**Table of Poisson's ratio, mean nearest-neighbour distance and lattice parameter c for crystals of space group P31m**

The table below lists 7 crystals of space group P31m. For each crystal it gives the Poisson's ratio, mean nearest-neighbour distance and lattice parameter c. All values were calculated with PBEsol in GPAW. A calculation does not prove that a crystal can be made. Some of these crystals exist only on paper.

```
crystal,Poisson's ratio,mean nearest-neighbour distance (Å),c (Å)
Si6Ge5C,0.22,2.19,6.2130
AlGa2Ag3S6,0.34,2.41,6.7553
Hg6TeS5,0.38,2.57,6.9257
Zn6TeS5,0.31,2.34,6.3384
Ga6SbAs5,0.26,2.48,6.6893
Al2GaAg3S6,0.33,2.40,6.7564
Al6SbAs3P2,0.28,2.43,6.5923
```

There is a tendency in the table. Crystals with a larger lattice parameter c generally show a higher Poisson's ratio. It holds for most crystals, but not necessarily for all. The trend has exceptions, and Ga6SbAs5 and Zn6TeS5 are one example. Ga6SbAs5 has a larger lattice parameter c than Zn6TeS5 (6.6893 Å versus 6.3384 Å). Still, the Poisson's ratio of Ga6SbAs5 is lower (0.26 versus 0.31). Take the 4 crystals that contain sulfur. Their Poisson's ratio averages 0.34. The other crystals average 0.25.